## Mean nearest-neighbour distance and density in crystals of space group Fm-3m

With SevenNet-0 in SevenNet, we calculate the mean nearest-neighbour distance and density of 10 crystals of space group Fm-3m and list them below. The formula fixes the mean atomic mass, so no calculation enters it.

\begin{tabular}{lrrr}
\hline
crystal & mean nearest-neighbour distance (Å) & density (g/cm³) & mean atomic mass (u) \\
\hline
Ce2ZrCoO6 & 2.1481 & 6.7 & 52.64 \\
Ca2ZrRuO6 & 2.1586 & 4.6 & 36.84 \\
Na3YF6 & 2.3559 & 2.7 & 27.19 \\
CrNi3 & 2.4378 & 8.5 & 57.02 \\
Cs2TeBrF6 & 2.4470 & 3.8 & 58.73 \\
Li6CoCl8 & 2.5155 & 2.3 & 25.61 \\
Tl3BiF6 & 2.5444 & 6.6 & 93.61 \\
Cs3CeF6 & 2.6152 & 4.0 & 65.28 \\
K2YAuCl6 & 2.8761 & 3.1 & 57.68 \\
Zr3Sn & 3.0764 & 7.3 & 98.10 \\
\hline
\end{tabular}

Crystals with a larger mean nearest-neighbour distance mostly have a higher mean atomic mass as well. Compare Li6CoCl8 and Ce2ZrCoO6. The mean nearest-neighbour distance of Li6CoCl8 is larger, 2.5155 Å against 2.1481 Å, but its mean atomic mass is lower: 25.61 u against 52.64 u. The mean nearest-neighbour distance is largest for Zr3Sn and smallest for Ce2ZrCoO6: 3.0764 Å against 2.1481 Å. With a mean nearest-neighbour distance of 2.5155 Å for Li6CoCl8 and 2.5444 Å for Tl3BiF6, the two are close. Their mean atomic mass is not: 25.61 u and 93.61 u.